## Calculated lattice parameter c and volume per atom for crystals of space group P2/c that contain oxygen

Values of lattice parameter c and volume per atom were calculated for 13 crystals of space group P2/c that contain oxygen using PET-OMAD-S in UPET and are tabulated here.

```json
[
  {"crystal": "LuTaO4", "c (Å)": 5.23, "volume per atom (Å³)": 12.464},
  {"crystal": "LuNbO4", "c (Å)": 5.21, "volume per atom (Å³)": 12.137},
  {"crystal": "YTaO4", "c (Å)": 5.28, "volume per atom (Å³)": 12.100},
  {"crystal": "TaInO4", "c (Å)": 5.16, "volume per atom (Å³)": 12.087},
  {"crystal": "NbInO4", "c (Å)": 5.15, "volume per atom (Å³)": 12.071},
  {"crystal": "ScTaO4", "c (Å)": 5.10, "volume per atom (Å³)": 11.550},
  {"crystal": "ScNbO4", "c (Å)": 5.07, "volume per atom (Å³)": 11.512},
  {"crystal": "MgWO4", "c (Å)": 4.93, "volume per atom (Å³)": 10.964},
  {"crystal": "ZnWO4", "c (Å)": 4.91, "volume per atom (Å³)": 10.942},
  {"crystal": "ZnMoO4", "c (Å)": 4.86, "volume per atom (Å³)": 10.845},
  {"crystal": "NbGaO4", "c (Å)": 4.95, "volume per atom (Å³)": 10.606},
  {"crystal": "NbAlO4", "c (Å)": 4.87, "volume per atom (Å³)": 10.035},
  {"crystal": "SiGeO4", "c (Å)": 4.64, "volume per atom (Å³)": 8.446}
]
```

Of the crystals in the table, YTaO4 has the largest lattice parameter c, at 5.28 Å, and SiGeO4 has the smallest lattice parameter c, at 4.64 Å. The lattice parameter c mostly increases along with the volume per atom, with some exceptions. One exception is ZnWO4 compared with NbGaO4. Its volume per atom of 10.942 Å³ exceeds the 10.606 Å³ of NbGaO4, while its lattice parameter c of 4.91 Å is smaller than the 4.95 Å of NbGaO4. Averaged over the 4 crystals that contain tantalum, the lattice parameter c is 5.19 Å. For the rest of the table the mean is 4.95 Å.